**Computed density of states near the Fermi level, band gap, work function and mean nearest-neighbour distance for a set of films that contain selenium**

Listed: density of states near the Fermi level, band gap, work function and mean nearest-neighbour distance of 10 films that contain selenium. All values were calculated with PBE in the unnamed code.

\begin{tabular}{lrrrrrr}
\hline
crystal & crystal structure & film & DOS within 0.2 eV of the Fermi level (states/eV per atom) & band gap (eV) & work function (eV) & mean nearest-neighbour distance (Å) \\
\hline
Ta4InTe4Se4(001) & F-43m & 16.8 Å & 0.464 & 0.0 & 4.6 & 2.6295 \\
AgSe(110) & zinc blende & 19.0 Å & 0.929 & 0.0 & 5.8 & 2.5472 \\
Cu2TeSe(11-20) & P-6m2 & 8.1 Å & 0.722 & 0.0 & 5.2 & 2.4960 \\
In2TeSe(110) & P4/mmm & 12.2 Å & 0.419 & 0.0 & 4.5 & 2.9215 \\
Cu3SbSe4(100) & I-42m & 11.5 Å & 0.512 & 0.0 & 5.0 & 2.4045 \\
TiSe(001) & – & 9 Å, Se at the surface & 1.162 & 0.0 & 3.9 & 2.5383 \\
PdSe2(100) & Pbca & 6.3 Å & 0.250 & 0.0 & 5.1 & 2.4915 \\
PtTeSe(11-20) & P3m1 & 5.9 Å & 0.422 & 0.0 & 5.2 & 2.5390 \\
Ti3BSe2(001) & – & 9 Å, B at the surface & 0.729 & 0.0 & 4.2 & 2.4148 \\
Ti2SeS(100) & Imm2 & 10.0 Å & 0.771 & 0.0 & 3.7 & 2.4874 \\
\hline
\end{tabular}

Sorting by the work function gives no clear ordering of the mean nearest-neighbour distance. The mean nearest-neighbour distance of In2TeSe(110), 2.9215 Å, is the largest mean nearest-neighbour distance in the table. At the other end stands Cu3SbSe4(100) with 2.4045 Å.